Calculated longitudinal speed of sound, formation energy and transverse speed of sound of crystals of 5 elements

Each row gives the longitudinal speed of sound, formation energy and transverse speed of sound of one of 7 crystals of 5 elements, as calculated with SevenNet-l3i5+D3(BJ) in SevenNet 0.13.0.

```
crystal        structure  longitudinal speed of sound (km/s)  formation energy (eV/atom)  transverse speed of sound (km/s)
Na2InH4BrO4       P4/nmm                               3.999                     -1.3802                             2.003
Mg3ZnCd2Se3S3       P31m                               4.371                     -1.0142                             1.963
BaGaBH2O3         P6_3/m                               4.799                     -1.7376                             2.293
Mg5Zn3TeSeS6          Cm                               5.000                     -1.1269                             2.281
LaYScAlO6             R3                               6.687                     -3.3631                             3.527
ZrHfSiGeO8           I-4                               7.183                     -2.8921                             3.624
ZrHfSiGeO8            Pm                               7.595                     -2.7363                             4.096
```

Of all entries, Mg3ZnCd2Se3S3 has the highest formation energy, at -1.0142 eV/atom, and LaYScAlO6 the lowest, at -3.3631 eV/atom. The tendency is clear but not strict: a higher transverse speed of sound usually means a lower formation energy. The tendency fails for ZrHfSiGeO8 (Pm) and LaYScAlO6. Although ZrHfSiGeO8 (Pm) has the higher transverse speed of sound (4.096 km/s against 3.527 km/s), its formation energy is higher (-2.7363 eV/atom against -3.3631 eV/atom).